Below are band gaps for 12 crystals that contain sulfur. The values come from PBE0@PBE calculations run in GPAW. Structures come from an earlier relaxation with PBE. Unlike the other columns, the mean atomic mass needs no calculation. The formula fixes it.

```
crystal             mean atomic mass (u)  band gap (eV)
Na2ZnS2 (P2_1/c)                      35           4.04
Y3BePS4 (P-43m)                       48           3.32
Cs2Al2SO3 (R-3m)                      50           5.41
Sr2Zr2S3O3 (Pmmm)                     50           2.97
KInS2 (R-3m)                          55           3.36
Zn3CdS4 (P3m1)                        55           3.18
Sr2ZnS3 (Pnma)                        56           4.19
Mg3Sn2PbSe3S3 (Cm)                    71           1.64
Zn2HgS3 (P6_3mc)                      71           2.31
CdS (NiAs type)                       72           2.05
MgHgS2 (P3m1)                         72           2.36
Ga2Tl2Te3S (Cmcm)                    120           1.65
```

5.41 eV for Cs2Al2SO3 is the largest band gap listed. The smallest is 1.64 eV, for Mg3Sn2PbSe3S3. Sorting by mean atomic mass brings out an inverse trend. A higher mean atomic mass generally means a smaller band gap.

Sr2ZnS3 and Sr2Zr2S3O3 go against this. Sr2ZnS3 has the higher mean atomic mass (56 u against 50 u), yet its band gap is larger: 4.19 eV against 2.97 eV. Also against the tendency: Cs2Al2SO3 has a higher mean atomic mass than Na2ZnS2 (50 u and 35 u), while its band gap is larger (5.41 eV and 4.04 eV).